Comparison of work function and density of states near the Fermi level across films with (11-20) faces

For 13 films with (11-20) faces, the work function and density of states near the Fermi level were calculated with r2SCAN in GPAW 26.7.0. The results follow.

\begin{tabular}{lrrrr}
\hline
crystal & crystal structure & film & work function (eV) & DOS within 0.2 eV of the Fermi level (states/eV per atom) \\
\hline
BaAlSi(11-20) & P-6m2 & 10.7 Å & 3.15 & 0.54 \\
HfWC(11-20) & P3m1 & 4.6 Å & 3.46 & 0.47 \\
CaSiGe(11-20) & R3m & 5.8 Å & 3.63 & 0.76 \\
CaSi2(11-20) & R-3m & 9.5 Å & 3.73 & 0.46 \\
NbSiC2(11-20) & R3m & 9.6 Å & 3.93 & 0.28 \\
TiMoC2(11-20) & R-3m & 6.1 Å & 4.07 & 0.49 \\
CuAg(11-20) & R-3m & 9.6 Å & 4.13 & 0.28 \\
VSi2(11-20) & P6\_222 & 5.3 Å & 4.36 & 0.65 \\
HfBe2(11-20) & P6/mmm & 7.5 Å & 4.37 & 0.90 \\
InNi3Bi(11-20) & P-6m2 & 8.5 Å & 4.42 & 0.65 \\
PdTe(11-20) & NiAs type & 8.3 Å & 4.85 & 0.50 \\
AlB2(11-20) & P6/mmm & 6.0 Å & 4.91 & 0.22 \\
Co2NiSi6(11-20) & P-3m1 & 5.6 Å & 4.92 & 0.49 \\
\hline
\end{tabular}

HfBe2(11-20) shows the highest density of states near the Fermi level of the set, 0.90 states/eV per atom, and AlB2(11-20) the lowest, 0.22 states/eV per atom. Within this set, the work function does not follow the density of states near the Fermi level in any recognizable way.